### Band gap, electron affinity, ionisation energy and surface energy of films with (11-20) faces

Using SIESTA 5.4.2 at the LDA level, we obtained the band gap, electron affinity, ionisation energy and surface energy of 11 films with (11-20) faces, as listed below.

```
crystal          crystal structure    film  band gap (eV)  electron affinity (eV)  ionisation energy (eV)  surface energy (J/m²)
Zn2CdSe3(11-20)               P3m1   6.1 Å          1.993                    3.93                     5.9                   0.56
Ga3As2P(11-20)                P3m1   7.9 Å          1.000                    4.16                     5.2                   0.86
Hg2AsI(11-20)                  R3m   8.9 Å          1.141                    4.18                     5.3                   0.24
AlP(11-20)                wurtzite   9.7 Å          1.805                    3.94                     5.7                   1.06
NaAlSeS(11-20)                 R3m  12.6 Å          1.897                    3.01                     4.9                   0.66
Ba2PCl(11-20)                 R-3m   6.8 Å          0.454                    2.10                     2.6                   0.84
ZnSnN2(11-20)                  R3m   5.1 Å          0.176                    5.19                     5.4                   1.71
GaAlN2(11-20)                 P3m1   4.7 Å          1.679                    3.96                     5.6                   2.56
CaBe2As2(11-20)              P-3m1  11.4 Å          1.083                    2.93                     4.0                   1.04
ScInCdO4(11-20)                R3m   3.4 Å          2.062                    4.12                     6.2                   1.16
NaSnP(11-20)                P6_3mc   7.7 Å          1.007                    2.68                     3.7                   0.70
```

- The band gap ranges from 0.176 eV for ZnSnN2(11-20) to 2.062 eV for ScInCdO4(11-20).
- With few exceptions, the band gap is larger where the ionisation energy is higher.
- For ZnSnN2(11-20) and CaBe2As2(11-20), the trend does not hold: the ionisation energy is 5.4 eV for ZnSnN2(11-20) and 4.0 eV for CaBe2As2(11-20), whereas the band gap is 0.176 eV and 1.083 eV, respectively, so the band gap of ZnSnN2(11-20) is smaller.
- Of the crystals in the table, 3 contain aluminium. Their mean band gap is 1.794 eV, whereas that of the others is 1.115 eV.